Overview of electronic permittivity, static permittivity and volume per atom in crystals of space group Cmcm

This table collects calculated electronic permittivity, static permittivity and volume per atom for 6 crystals of space group Cmcm, obtained with r2SCAN in the unnamed plane-wave code. The column for mean atomic mass is derived from the formula alone.

<table>
<tr><th>crystal</th><th>electronic relative permittivity</th><th>mean atomic mass (u)</th><th>static relative permittivity</th><th>volume per atom (Å³)</th></tr>
<tr><td>C</td><td>5.472</td><td>12.01</td><td>6</td><td>6.128</td></tr>
<tr><td>AgBF4</td><td>2.095</td><td>32.45</td><td>5</td><td>13.358</td></tr>
<tr><td>RbBF4</td><td>1.687</td><td>28.71</td><td>4</td><td>18.008</td></tr>
<tr><td>Mg3SeS2</td><td>5.219</td><td>36.00</td><td>14</td><td>18.639</td></tr>
<tr><td>BaZnSO</td><td>4.753</td><td>62.69</td><td>15</td><td>19.529</td></tr>
<tr><td>BaMgSO</td><td>4.099</td><td>52.42</td><td>18</td><td>20.460</td></tr>
</table>

Most crystals with a higher mean atomic mass also show a larger volume per atom, although the pattern is not strict. The tendency does not hold for AgBF4 and RbBF4. With 32.45 u against 28.71 u, AgBF4 leads in mean atomic mass, while its volume per atom of 13.358 Å³ is smaller than the 18.008 Å³ of RbBF4.

The largest volume per atom in the table belongs to BaMgSO (20.460 Å³), the smallest to C (6.128 Å³). The 3 crystals that contain sulfur have a mean volume per atom of 19.543 Å³, the others a mean of 12.498 Å³.